# Crystals of space group R-3: calculated volume per atom, band gap and formation energy

The table below collects the calculated volume per atom, band gap and formation energy of 16 crystals of space group R-3, obtained with r2SCAN+rVV10 in the unnamed plane-wave code. The mean atomic mass is given by the chemical formula alone and was not calculated.

| crystal | volume per atom (Å³) | band gap (eV) | formation energy (eV/atom) | mean atomic mass (u) |
|---|---|---|---|---|
| La2O3 | 18.6 | 3.95 | −3.616 | 65 |
| CaTiO3 | 12.0 | 4.15 | −3.457 | 27 |
| La2MnZnO6 | 11.7 | 2.41 | −2.978 | 49 |
| Ba2TaBiO6 | 15.6 | 2.86 | −2.837 | 76 |
| Y2ZnNiO6 | 10.6 | 1.62 | −2.604 | 40 |
| CaSnO3 | 13.2 | 3.79 | −2.555 | 41 |
| CaGeO3 | 11.5 | 4.73 | −2.520 | 32 |
| ZnSiO3 | 8.9 | 4.77 | −2.440 | 28 |
| Mg3TeO6 | 10.9 | 4.00 | −2.398 | 30 |
| Mg3SeO6 | 10.1 | 3.39 | −2.178 | 25 |
| CaPbO3 | 14.3 | 1.99 | −2.023 | 59 |
| MnFeC2O6 | 9.8 | 0.00 | −1.619 | 23 |
| NiPt2Se6 | 19.9 | 0.00 | −0.397 | 103 |
| Ni2PtSe6 | 18.9 | 0.00 | −0.367 | 87 |
| MnGeTe3 | 28.4 | 0.00 | −0.277 | 102 |
| Ni5AuSn6 | 17.7 | 0.00 | −0.224 | 100 |

Going down the group in the series CaGeO3 4.73 eV, CaSnO3 3.79 eV, CaPbO3 1.99 eV, the band gap decreases throughout. Where the band gap is larger, the formation energy is usually lower. Against this tendency, ZnSiO3 has a larger band gap than La2MnZnO6 (4.77 eV against 2.41 eV) but a higher formation energy (−2.440 eV/atom against −2.978 eV/atom). A further exception is found for Mg3TeO6 and Ba2TaBiO6. Mg3TeO6 has the larger band gap (4.00 eV against 2.86 eV), yet its formation energy of −2.398 eV/atom is higher than the −2.837 eV/atom of Ba2TaBiO6. The 12 crystals that contain oxygen have a mean band gap of 3.14 eV, the others one of 0.00 eV.